We calculate the mean nearest-neighbour distance, formation energy and density of 9 crystals of space group P3m1 with r2SCAN, using the unnamed code, and collect the results in the table below. Only the mean atomic mass derives from the formula itself, not from the calculations.

```
crystal,mean atomic mass (u),mean nearest-neighbour distance (Å),formation energy (eV/atom),density (g/cm³)
SiPb3Se,145.7,2.856,-0.023,7.865
In6Sb2As3P,99.0,2.837,-0.111,6.759
Cd2TeSe,107.8,2.704,-0.644,5.598
In2Ni2Au,108.8,2.573,-0.169,10.723
Ga2In4As3N3,72.1,2.213,-0.055,6.045
LaTiO3,47.0,2.166,-3.129,5.883
TaC,96.5,2.077,-0.217,11.509
GaIn2N3,56.9,2.047,-0.210,6.666
Ta2Nb5VN8,61.8,1.955,-0.913,8.051
```

SiPb3Se has the largest mean nearest-neighbour distance in the table (2.856 Å), and Ta2Nb5VN8 has the smallest mean nearest-neighbour distance (1.955 Å). The mean atomic mass and the mean nearest-neighbour distance follow a common tendency, with a higher mean atomic mass generally going with a larger mean nearest-neighbour distance. In2Ni2Au departs from this trend: its mean atomic mass is higher than that of In6Sb2As3P (108.8 u against 99.0 u), yet its mean nearest-neighbour distance is smaller (2.573 Å against 2.837 Å).